# Elastic constant C13, lattice parameter a, elastic constant C12 and elastic constant C33: values for crystals of space group I4/m that contain selenium

This table collects calculated elastic constant C13, lattice parameter a, elastic constant C12 and elastic constant C33 for 8 crystals of space group I4/m that contain selenium. All values come from PET-OMat-S calculations carried out in UPET 0.3.1.

```
crystal,C13 (GPa),a (Å),C12 (GPa),C33 (GPa)
Sc5As4Se,30,8.6775,43.82,192.70
Hf5Se4,63,10.3419,63.24,157.50
Ag4TeSe5,42,8.9342,41.89,125.30
In6Te2SeS12,4,7.5280,-11.10,70.67
Al2TeSe4,12,7.9284,-10.58,70.52
Ba2CuTeSe6,11,6.7946,69.07,54.23
Ba2CuWSe6,28,6.6256,37.13,47.23
Ba2CuMoSe6,26,6.5559,37.55,44.77
```

Of the crystals listed, Hf5Se4 has the largest lattice parameter a, at 10.3419 Å, and Ba2CuMoSe6 the smallest, at 6.5559 Å. There is a general tendency for the lattice parameter a to be larger in crystals with a higher elastic constant C33. The tendency does not hold for Sc5As4Se and Hf5Se4. With an elastic constant C33 of 192.70 GPa, Sc5As4Se exceeds Hf5Se4 (157.50 GPa), while its lattice parameter a of 8.6775 Å is smaller than the 10.3419 Å of Hf5Se4.